**Table of formation energy and mean nearest-neighbour distance: crystals that contain aluminium**

For 12 crystals that contain aluminium, unnamed-code calculations at the r2SCAN level give the formation energy and mean nearest-neighbour distance shown below.

| crystal | structure | formation energy (eV/atom) | mean nearest-neighbour distance (Å) |
|---|---|---|---|
| YTiAl2O6 | I-42m | -3.2594 | 1.9336 |
| Zr3Al3Ag2Pd | P-62m | -0.4797 | 2.6833 |
| AlGa2InPN3 | Pm | -0.4407 | 2.0129 |
| AlIrO4 | I4_1md | -1.8779 | 1.8850 |
| AlCuAg | P3m1 | -0.0030 | 2.6104 |
| TiAl5 | C2/m | -0.1561 | 2.7841 |
| Al5Ni2Cu3 | P4/mmm | -0.3983 | 2.5062 |
| LaTiAlPbO6 | F-43m | -3.0529 | 2.0757 |
| AlCu2AgTe4 | I-42m | -0.2233 | 2.5904 |
| Ti4Al3 | P6_3/m | -0.3698 | 2.7130 |
| Al4GeSb2Te | I-42m | -0.2657 | 2.5496 |
| Ti4AlN3 | P6_3/mmc | -1.6488 | 2.1790 |

Mean nearest-neighbour distance ranges from 1.8850 Å for AlIrO4 to 2.7841 Å for TiAl5. By and large, the crystals with the higher formation energy are also those with the larger mean nearest-neighbour distance. Compare Al4GeSb2Te with Zr3Al3Ag2Pd. With -0.2657 eV/atom, Al4GeSb2Te has the higher formation energy (against -0.4797 eV/atom), yet its mean nearest-neighbour distance of 2.5496 Å is smaller than the 2.6833 Å of Zr3Al3Ag2Pd.